Crystals of two elements: band gaps

Using VASP with RS-DDH, we calculated the band gaps for 12 crystals of two elements. The table shows what came out. The geometries were not relaxed in this step, but earlier with r2SCAN. We list the mean atomic mass for reference. It is worked out from the formula, not from the calculations.

```
crystal    structure  mean atomic mass (u)  band gap (eV)
TiO2            C2/m                 26.62           4.58
TeO3            R-3c                 43.90           3.25
AlAs     zinc blende                 50.95           2.13
SrO        rock salt                 51.81           5.55
HfSe2         Pca2_1                112.14           1.23
GaP      zinc blende                 50.35           2.21
AlP         P4_2/mnm                 28.98           2.52
AlSb        P4_2/mnm                 74.37           1.23
AlAs        P4_2/mnm                 50.95           2.02
TiO2            Pbca                 26.62           3.69
HfS2          Pca2_1                 80.87           1.73
AlN         P4_2/mnm                 20.49           5.78
```

Crystals with a higher mean atomic mass mostly have a smaller band gap. The tendency does not hold everywhere. Compare SrO and AlP: the mean atomic mass is 51.81 u for SrO and 28.98 u for AlP, while the band gap is 5.55 eV for SrO and 2.52 eV for AlP, so the band gap of SrO is larger. The 4 crystals that contain oxygen have a mean band gap of 4.27 eV, the others one of 2.36 eV. With mean atomic masses of 50.95 u and 51.81 u, AlAs (zinc blende) and SrO are nearly alike in this respect, yet the band gap of AlAs (zinc blende) is 2.13 eV and that of SrO is 5.55 eV. Replacing one element by heavier members of its group, AlN 5.78 eV, AlP 2.52 eV, AlAs (P4_2/mnm) 2.02 eV, AlSb 1.23 eV, lowers the band gap each time.